Calculated volume per atom, formation energy and density are given for 13 crystals of space group I-4m2. The calculations were done with SevenNet-l3i5 in SevenNet.

<table>
<tr><th>crystal</th><th>volume per atom (Å³)</th><th>formation energy (eV/atom)</th><th>density (g/cm³)</th></tr>
<tr><td>Hf2TiSiO8</td><td>11.6</td><td>-3.194</td><td>6.67</td></tr>
<tr><td>TaAlO4</td><td>11.8</td><td>-2.862</td><td>6.40</td></tr>
<tr><td>Ti4CN</td><td>13.1</td><td>-0.989</td><td>4.59</td></tr>
<tr><td>HfTiNiSi2</td><td>15.1</td><td>-0.677</td><td>7.50</td></tr>
<tr><td>BaCoCuAs2</td><td>20.6</td><td>-0.532</td><td>6.60</td></tr>
<tr><td>MgZn2S3</td><td>21.2</td><td>-1.013</td><td>3.29</td></tr>
<tr><td>Ga3AsP2</td><td>21.7</td><td>-0.393</td><td>4.42</td></tr>
<tr><td>Al5In2P7</td><td>22.4</td><td>-0.520</td><td>3.08</td></tr>
<tr><td>Al3As2P</td><td>22.5</td><td>-0.552</td><td>3.22</td></tr>
<tr><td>Be4HgTe5</td><td>25.3</td><td>-0.318</td><td>5.75</td></tr>
<tr><td>Al5In2As7</td><td>25.3</td><td>-0.414</td><td>4.17</td></tr>
<tr><td>In3As2P</td><td>28.6</td><td>-0.233</td><td>5.08</td></tr>
<tr><td>Al5In2Sb7</td><td>32.0</td><td>-0.152</td><td>4.51</td></tr>
</table>

The formation energy and the volume per atom tend to rise together. A higher formation energy is mostly found with a larger volume per atom. One exception is HfTiNiSi2 compared with MgZn2S3: HfTiNiSi2 has the higher formation energy of the two (-0.677 eV/atom against -1.013 eV/atom), yet its volume per atom is smaller (15.1 Å³ against 21.2 Å³). Averaged over the 3 crystals that contain titanium, the formation energy is -1.620 eV/atom. Averaged over the others, it is -0.699 eV/atom.